Crystals that contain silicon: calculated Poisson's ratio, shear modulus and formation energy

For 16 crystals that contain silicon, the table gives the Poisson's ratio, shear modulus and formation energy as we calculate them with PET-OMAD-S, using UPET.

| crystal | structure | Poisson's ratio | shear modulus (GPa) | formation energy (eV/atom) |
|---|---|---|---|---|
| SiPb2 | Imm2 | 0.34 | 13.36 | 0.40 |
| Si3Ge2SnC2 | Cmm2 | 0.30 | 47.40 | 0.36 |
| Si3Sn7 | Imm2 | 0.37 | 16.40 | 0.16 |
| Si14GePb | P-42m | 0.27 | 42.70 | 0.09 |
| ZrSiC2 | R3m | 0.35 | 54.60 | 0.04 |
| Si2Ge3Sn | Cmc2_1 | 0.26 | 36.82 | 0.03 |
| Ti3MoSi2C6 | C2 | 0.35 | 61.13 | 0.03 |
| HfSiC2 | Cm | 0.39 | 37.15 | -0.07 |
| GaCu6Si | Pmm2 | 0.33 | 51.36 | -0.13 |
| SrCaCu4Si4 | Cmmm | 0.22 | 59.82 | -0.43 |
| HfTi2TaSi8 | Pm | 0.23 | 91.32 | -0.60 |
| Pt2SiGe | Pmn2_1 | 0.35 | 59.35 | -0.62 |
| Hf2SiC | R-3m | 0.29 | 77.45 | -0.81 |
| Zr3TiSi4 | Pm | 0.23 | 91.91 | -0.97 |
| TiPtSi | half-Heusler | 0.33 | 68.44 | -0.98 |
| Hf3Si3N8 | P-6 | 0.35 | 50.57 | -1.27 |

- SiPb2 has the highest formation energy in the table, 0.40 eV/atom, and Hf3Si3N8 has the lowest formation energy, -1.27 eV/atom.
- The formation energy tends to fall as the shear modulus rises: where the shear modulus is higher, the formation energy is mostly lower.
- Ti3MoSi2C6 and Hf3Si3N8 go against this tendency. The shear modulus of Ti3MoSi2C6 is higher (61.13 GPa against 50.57 GPa), yet its formation energy is higher (0.03 eV/atom against -1.27 eV/atom).
- Likewise, Si3Ge2SnC2 shows the higher shear modulus (47.40 GPa, compared with 36.82 GPa for Si2Ge3Sn), while its formation energy is higher: 0.36 eV/atom against 0.03 eV/atom for Si2Ge3Sn.
- We split the table into the 3 crystals that contain tin and the others. The mean formation energy is 0.18 eV/atom for the first group and -0.41 eV/atom for the second.